## The work function and surface energy of films with (100) faces

We calculated the work function and surface energy of 8 films with (100) faces with PBEsol in VASP 6.6.1. The table reports the results.

| crystal | crystal structure | film | work function (eV) | surface energy (J/m²) |
|---|---|---|---|---|
| In2Ni(100) | I4/mcm | 9.5 Å | 3.98 | 1.0 |
| Al5Ni(100) | C2/m | 20.0 Å | 4.13 | 0.9 |
| Fe4Co(100) | C2/m | 11.4 Å | 4.25 | 3.0 |
| GaIn2Sb3(100) | I-4m2 | 6.8 Å | 4.60 | 0.5 |
| TaNbP2(100) | Imm2 | 6.6 Å | 4.75 | 2.9 |
| TiGeSb(100) | P4/nmm | 7.4 Å | 4.23 | 1.4 |
| BaMg2Pb2(100) | P4/nmm | 9.9 Å | 3.51 | 0.6 |
| AlGa(100) | Cmmm | 6.1 Å | 4.47 | 0.8 |

The surface energy ranges from 0.5 J/m² for GaIn2Sb3(100) to 3.0 J/m² for Fe4Co(100). The work function and the surface energy show no clear relation in this table.